The median optical transition energy and minimum direct gap of crystals of four elements

Calculations with PBEsol in VASP 6.6.1 give the median optical transition energy and minimum direct gap of the 13 crystals of four elements listed in the table below.

\begin{tabular}{lrrr}
\hline
crystal & structure & median optical transition energy (eV) & minimum direct gap (eV) \\
\hline
Mg2GaAgS4 & I-42m & 6.21 & 2.1 \\
CaNbVO6 & Cm & 6.18 & 2.6 \\
CuCNO & P6\_3mc & 6.04 & 1.4 \\
ZrSnPb2O6 & P4/mmm & 5.79 & 2.4 \\
Li2TaBiO6 & R3 & 5.47 & 1.8 \\
BaSrSb2O6 & Cm & 5.13 & 1.7 \\
CuCSN & P6\_3mc & 5.00 & 2.3 \\
CuBSeS & P-4 & 4.85 & 1.5 \\
AlGa2Ag3S6 & P31c & 4.45 & 1.2 \\
AlGaCu2Se4 & I-4 & 4.01 & 0.5 \\
Sc2CuAgS4 & I-4 & 3.94 & 1.6 \\
CuSiSbS & R3m & 3.31 & 0.9 \\
Sc2In2As3F3 & C2 & 2.17 & 0.2 \\
\hline
\end{tabular}

As a broad tendency, the crystals with the larger minimum direct gap are also those with the higher median optical transition energy, but the tendency admits exceptions. Compare CuCSN with CuCNO. The minimum direct gap is 2.3 eV for CuCSN and 1.4 eV for CuCNO, so that of CuCSN is larger. Even so, the median optical transition energy of CuCSN, 5.00 eV, is lower than that of CuCNO, 6.04 eV. Another departure concerns ZrSnPb2O6 and Mg2GaAgS4. Although ZrSnPb2O6 has the larger minimum direct gap of the two, 2.4 eV as opposed to 2.1 eV, it shows the lower median optical transition energy: 5.79 eV against 6.21 eV for Mg2GaAgS4. The median optical transition energy spans a range from 2.17 eV for Sc2In2As3F3 up to 6.21 eV for Mg2GaAgS4. If we separate the 5 crystals that contain oxygen from the rest, the mean median optical transition energy is 5.72 eV in the first group and 4.24 eV in the second.